We look at 11 crystals that contain cadmium. Their effective hole mass and minimum direct gap were calculated with GLLB-SC. The code was GPAW. The crystal structures were relaxed beforehand with r2SCAN.

| crystal | structure | hole mass (mₑ) | minimum direct gap (eV) |
|---|---|---|---|
| Zn3Cd3TeS5 | P3m1 | 0.31 | 0.8 |
| Mg3Zn3Cd2Te8 | Cmm2 | 0.33 | 2.5 |
| CdTe | wurtzite | 0.24 | 1.4 |
| Cd6TeSe3S2 | Pm | 0.31 | 1.1 |
| ZnCd5SeS5 | Cm | 0.46 | 2.2 |
| MgZnCd4S6 | P3m1 | 0.57 | 2.7 |
| CdHg5S6 | P1 | 1.49 | 2.4 |
| CdCl2 | rutile | 1.01 | 4.6 |
| Zn2CdSe3 | P3m1 | 0.35 | 1.7 |
| Mg3CdTeS3 | P3m1 | 0.52 | 2.2 |
| Cd6Te3Se2S | P3m1 | 0.27 | 0.7 |

Sort the crystals by minimum direct gap. The effective hole mass then mostly rises along the list. So a larger minimum direct gap tends to go with a larger effective hole mass. The tendency does not hold for Mg3Zn3Cd2Te8 and Mg3CdTeS3. The minimum direct gap is 2.5 eV for Mg3Zn3Cd2Te8 and 2.2 eV for Mg3CdTeS3. The effective hole mass is 0.33 mₑ for Mg3Zn3Cd2Te8 and 0.52 mₑ for Mg3CdTeS3, so smaller for Mg3Zn3Cd2Te8.

The largest minimum direct gap in the table belongs to CdCl2. The smallest belongs to Cd6Te3Se2S. Consider the 6 crystals that contain tellurium. On average their minimum direct gap is 1.4 eV. The remaining crystals average 2.7 eV.